I ran HSEsol calculations in VASP for 11 films that contain zinc and collected their ionisation energy and band gap in the table below. The geometries come from an earlier relaxation with PBE.

<table>
<tr><th>crystal</th><th>crystal structure</th><th>film</th><th>ionisation energy (eV)</th><th>band gap (eV)</th></tr>
<tr><td>ZnS(10-10)</td><td>P6_3mc</td><td>16.7 Å</td><td>6.54</td><td>2.9</td></tr>
<tr><td>Na2ZnSnSb2(100)</td><td>–</td><td>9 Å, Sn at the surface</td><td>4.06</td><td>0.8</td></tr>
<tr><td>MgZnO2(11-20)</td><td>R3m</td><td>9.8 Å</td><td>6.80</td><td>3.4</td></tr>
<tr><td>Zn2SeS(10-10)</td><td>P6_3mc</td><td>10.3 Å</td><td>6.27</td><td>2.3</td></tr>
<tr><td>ZnSnAs2(11-20)</td><td>P3m1</td><td>4.2 Å</td><td>5.84</td><td>1.9</td></tr>
<tr><td>HgZnTe2(11-20)</td><td>P3m1</td><td>6.8 Å</td><td>5.90</td><td>2.1</td></tr>
<tr><td>Zn3Se2S(10-10)</td><td>P6_3mc</td><td>3.4 Å</td><td>6.44</td><td>3.3</td></tr>
<tr><td>MgZnSeS(11-20)</td><td>P3m1</td><td>6.1 Å</td><td>6.73</td><td>3.6</td></tr>
<tr><td>ZnTe(110)</td><td>zinc blende</td><td>13.1 Å</td><td>5.79</td><td>2.3</td></tr>
<tr><td>MgZnSn2O6(0001)</td><td>–</td><td>10 Å, Zn at the surface</td><td>8.17</td><td>4.1</td></tr>
<tr><td>Na2ZnHgSb2(100)</td><td>–</td><td>9 Å, Hg at the surface</td><td>3.70</td><td>0.2</td></tr>
</table>

I get the largest band gap for MgZnSn2O6(0001), at 4.1 eV, and the smallest band gap for Na2ZnHgSb2(100), at 0.2 eV. Sorting by ionisation energy roughly sorts by band gap too, since higher ionisation energies tend to come with larger band gaps. An exception is HgZnTe2(11-20): its ionisation energy is higher than that of ZnTe(110) (5.90 eV against 5.79 eV), yet its band gap is smaller (2.1 eV against 2.3 eV).